Calculations with PBEsol, performed in VASP 6.6.1, yield the elastic constant C44, Grüneisen parameter and Debye temperature of the 14 crystals that contain aluminium listed below.

| crystal | structure | C44 (GPa) | Grüneisen parameter at 300 K | elastic Debye temperature (K) |
|---|---|---|---|---|
| Al2Ru | I4/mmm | 174.58 | 1.716 | 625.3 |
| AlGa3Sb4 | P-4m2 | 38.49 | 0.689 | 261.6 |
| AlIn4As5 | I-4m2 | 37.11 | 0.484 | 255.6 |
| TaAlNi2 | Heusler | 93.82 | 2.064 | 345.4 |
| GaAl3N4 | I-42m | 171.88 | 0.759 | 806.1 |
| YAlAg2 | Heusler | 25.95 | 2.227 | 214.3 |
| AlGa2InP4 | I-42m | 57.70 | 0.571 | 402.8 |
| Al3Pt | Pm-3n | 63.67 | 3.365 | 343.0 |
| LiAlSn | half-Heusler | 39.55 | 1.189 | 343.2 |
| NbAlNi2 | Heusler | 88.01 | 2.237 | 391.1 |
| Al3Ni2 | P-3m1 | 95.21 | 1.552 | 602.3 |
| TiAlCu | P3m1 | 43.33 | 2.000 | 404.9 |
| TiAlIrRu | F-43m | 139.71 | 1.766 | 495.0 |
| Al3GaAs3P | R3m | 36.93 | 0.602 | 391.6 |

A higher Debye temperature goes, as a rule, with a higher elastic constant C44. A counterexample is provided by TiAlCu and TaAlNi2. The Debye temperature is 404.9 K for TiAlCu and 345.4 K for TaAlNi2, so that of TiAlCu is higher. The elastic constant C44 is 43.33 GPa for TiAlCu and 93.82 GPa for TaAlNi2, so that of TiAlCu is lower. Of all crystals listed, Al2Ru has the highest elastic constant C44 (174.58 GPa) and YAlAg2 the lowest (25.95 GPa).

Whether each of these crystals can be synthesized is not decided by such calculations, and some are known only as computed structures.